# Table of elastic constant C11 and elastic constant C44 for crystals of space group P-6m2

Calculations with PBEsol in the unnamed plane-wave code yield the elastic constant C11 and elastic constant C44 for 16 crystals of space group P-6m2. These values make up the table.

| crystal | C11 (GPa) | C44 (GPa) |
|---|---|---|
| Nb4SeS3 | 277 | 124.3 |
| CdAgN | 112 | 14.6 |
| Fe7Ru | 589 | 184.9 |
| HfTaAlC | 337 | 133.9 |
| Y2AgAuO4 | 177 | 9.3 |
| Nb5MoN6 | 620 | 176.2 |
| AlRuWC | 436 | 63.3 |
| TaVC2 | 499 | 71.0 |
| Mo2BAs | 350 | 192.2 |
| Zr2W3N5 | 588 | 157.4 |
| Mo2AsN | 405 | 149.1 |
| K2ZnCdP2 | 108 | 15.8 |
| V2W3C5 | 625 | 203.6 |
| InAu2Sn | 107 | 39.0 |
| NbMoSiC | 335 | 194.7 |
| Ti3CrN4 | 499 | 174.3 |

The elastic constant C11 ranges from 107 GPa for InAu2Sn to 625 GPa for V2W3C5. Crystals with a higher elastic constant C44 tend to have a higher elastic constant C11 as well. The tendency does not hold for NbMoSiC and TaVC2. Although the elastic constant C44 is higher for NbMoSiC, at 194.7 GPa compared with 71.0 GPa, its elastic constant C11 of 335 GPa is lower than the 499 GPa of TaVC2. The comparison of Mo2BAs and Zr2W3N5 likewise runs against the tendency. Mo2BAs has an elastic constant C44 of 192.2 GPa, which is higher than the 157.4 GPa of Zr2W3N5. Its elastic constant C11 of 350 GPa is nevertheless lower than the 588 GPa of Zr2W3N5.